**Results for crystals that contain aluminium: mean nearest-neighbour distance and density**

Below are the calculated mean nearest-neighbour distance and density of 10 crystals that contain aluminium. The calculations used PET-OMat-S+D3(BJ) as implemented in UPET. The mean atomic mass in the table comes from the formula of each crystal rather than from the calculations.

```
crystal,mean nearest-neighbour distance (Å),density (g/cm³),mean atomic mass (u)
AlO (Immm),1.8985,2.83,21.49
AlSbO4 (P3_121),1.7864,3.90,35.46
Al2GaP3 (P3m1),2.3583,2.96,36.10
Lu2AlGaO6 (Cm),1.9283,7.70,54.26
MgAl2Se4 (R-3m),2.3963,3.93,56.31
AlGa4As3P2 (R3m),2.3965,4.52,59.26
Al2In2Se3S (P3m1),2.5277,4.45,69.07
AlGaIn2As4 (Fmm2),2.5034,5.09,78.25
Al3Ga5Te8 (P3m1),2.5776,5.01,90.65
AlGaIn2Sb3As (Amm2),2.6245,5.28,95.82
```

As a rule, though not without exceptions, the mean nearest-neighbour distance is larger for crystals whose mean atomic mass is higher. The comparison of AlSbO4 with AlO runs against the tendency: the mean atomic mass of AlSbO4 is higher (35.46 u against 21.49 u), whereas its mean nearest-neighbour distance is smaller (1.7864 Å against 1.8985 Å).

The calculations describe the crystals as given, but they cannot show whether each one can be made, and some have so far existed only on paper.